The table lists the lattice parameter a and density of 8 crystals of the CsCl type, calculated with WC in SIESTA. Unlike the other columns, the mean atomic mass comes from the formula alone and was not calculated.

```
crystal   a (Å)  density (g/cm³)  mean atomic mass (u)
TiPt     3.1441            12.98                   121
TaRu     3.1493            14.99                   141
ZnCu     2.9043             8.74                    64
TiZn     3.0913             6.37                    57
CoCu     2.7993             9.27                    61
YHg      3.6378             9.99                   145
TiFe     2.9217             6.91                    52
AlRu     2.9862             7.98                    64
```

No crystal in the table has a lattice parameter a above that of YHg, which is 3.6378 Å, and none has one below that of CoCu, which is 2.7993 Å. Crystals with a larger lattice parameter a tend to have a higher mean atomic mass as well, though not without exception. The trend does not hold for TiZn and ZnCu. Although TiZn has the larger lattice parameter a, 3.0913 Å compared with 2.9043 Å, its mean atomic mass of 57 u is lower than that of ZnCu, 64 u.